This table covers 21 point defects in crystals that contain silicon. Its columns give the density of states near the Fermi level, change in volume per atom and distance to the site's neighbours. The numbers come from rev-vdW-DF2 calculations run in CP2K.

\begin{tabular}{lrrrrr}
\hline
crystal & crystal structure & defect & DOS within 0.4 eV of the Fermi level (states/eV per atom) & change in volume (\%) & mean distance to neighbours (Å) \\
\hline
TiTaSiGe & Pmm2 & 25\% Al & 0.517 & -0.19 & 2.83 \\
W3MoSi4Ge4 & I4mm & 25\% In & 0.284 & 5.52 & 2.81 \\
Pd2SiGe & Pmn2\_1 & 12.5\% In & 0.278 & 1.00 & 2.80 \\
NiSi2 & I4/mmm & 12.5\% Au, −0.75\% biaxial strain in the (001) plane & 0.309 & 3.89 & 2.51 \\
PtSi & Pnma & 25\% Zr & 0.483 & 7.28 & 2.81 \\
SiGe5Sn4 & R3m & 20\% N & 0.283 & -6.88 & 2.43 \\
WSi2 & I4/mmm & Ce-doped, cell of 27 atoms & 0.319 & 5.75 & 2.79 \\
Si5Sn & P-3m1 & 10\% P & 0.134 & -0.60 & 2.36 \\
WMoSi3Ge & P4mm & 16.7\% Zn, +2\% biaxial strain in the (001) plane & 0.374 & 1.83 & 2.71 \\
NbSi2 & P6\_222 & 11.1\% V & 0.342 & -1.40 & 2.67 \\
Si5Ge3Sn3C5 & Pm & 10\% B & 0.130 & 0.78 & 1.92 \\
TiSi & Cmmm & 25\% Hf & 0.615 & 5.85 & 2.82 \\
ZrHfTa2Si4 & Pmm2 & 12.5\% Nb, +2\% biaxial strain in the (001) plane & 0.467 & 0.03 & 2.88 \\
TiSiGe & Imm2 & 20\% Al & 0.599 & -0.10 & 2.80 \\
LaInPtSi2 & Pmm2 & 12.5\% Ge & 0.337 & 0.98 & 2.69 \\
LaRhSi3 & I4mm & 16.7\% Ga & 0.324 & 1.67 & 2.66 \\
Si2GeC & R3m & P-doped, cell of 28 atoms & 0.186 & 5.40 & 2.42 \\
ZrSi2 & Cmcm & Y-doped, cell of 30 atoms & 0.219 & 1.55 & 2.88 \\
ZrCo2Si2 & I4/mmm & W-doped, cell of 25 atoms & 0.578 & -1.76 & 2.93 \\
HfVSi & P4/nmm & 25\% Zr & 0.501 & 0.68 & 2.73 \\
YTiSi & P4/nmm & 25\% V & 1.039 & -1.89 & 2.73 \\
\hline
\end{tabular}

- Let us start with the change in volume per atom. PtSi with 25% Zr has the largest change in volume per atom in the table, at 7.28 %. SiGe5Sn4 with 20% N has the smallest, at −6.88 %.
- Does the density of states near the Fermi level depend on the change in volume per atom here? The table gives no clear sign of it.
- Some crystals contain tin. There are 3 of them. On average, their change in volume per atom is −2.23 %. For the others, the average is 2.00 %.